# Computed bulk modulus, mean nearest-neighbour distance, shear modulus and density of selected crystals of three elements

For 9 crystals of three elements, the bulk modulus, mean nearest-neighbour distance, shear modulus and density were calculated with the unnamed plane-wave code at the HSE12s level. The results are given in the table.

| crystal | structure | bulk modulus (GPa) | mean nearest-neighbour distance (Å) | shear modulus (GPa) | density (g/cm³) |
|---|---|---|---|---|---|
| Al2NiPt | Heusler | 188 | 2.5709 | 52.2 | 9.77 |
| Al2NiAg | Heusler | 135 | 2.6222 | 43.8 | 6.60 |
| Al2NiCu | Heusler | 147 | 2.5225 | 69.8 | 5.92 |
| LiCo2Si | Heusler | 198 | 2.3219 | 150.8 | 6.59 |
| ScAgS2 | P-42_1m | 74 | 2.5547 | 35.1 | 4.63 |
| Sr2Ti2O5 | P4/mmm | 153 | 2.1096 | 73.4 | 5.07 |
| Al3NiAg2 | P4/mmm | 103 | 2.6529 | 40.2 | 6.60 |
| Ti2Pb2O5 | P4/mmm | 107 | 2.1198 | 48.9 | 7.89 |
| SrIrAs | P6_3/mmc | 92 | 2.7071 | 35.8 | 8.49 |

Crystals with a higher shear modulus tend to have a higher bulk modulus as well. Not every pair fits. For Al2NiCu the shear modulus is 69.8 GPa and the bulk modulus is 147 GPa. For Al2NiPt they are 52.2 GPa and 188 GPa. The bulk modulus of Al2NiCu is lower, although its shear modulus is higher.